Calculated band gaps of 11 crystals of space group C2/m that contain oxygen (HSE06, the unnamed code). Before these calculations, each structure was relaxed with PBEsol. The mean atomic mass requires no calculation, only the formula.

```
crystal     band gap (eV)  mean atomic mass (u)
Li2AlGaO4             6.6                  21.8
Na2Cu2WO6             3.6                  41.2
Mg2ZnHg3O6            2.9                  67.6
Y2Si2O7               6.6                  31.5
LuGaO3                4.7                  58.5
ScIn2Cu3O6            2.4                  46.8
Sc2O3                 5.3                  27.6
Cs2CuAuO2             2.2                  93.1
Zn2As2O7              4.0                  35.7
Ba2TaBiO6             3.5                  76.1
Na2Cu2MoO6            3.1                  33.2
```

The mean band gap is 2.8 eV among the 4 crystals that contain copper and 4.8 eV among the others. On the whole, the mean atomic mass is lower where the band gap is larger. LuGaO3 is an exception: its band gap is larger than that of Na2Cu2MoO6 (4.7 eV against 3.1 eV), yet its mean atomic mass is higher (58.5 u against 33.2 u).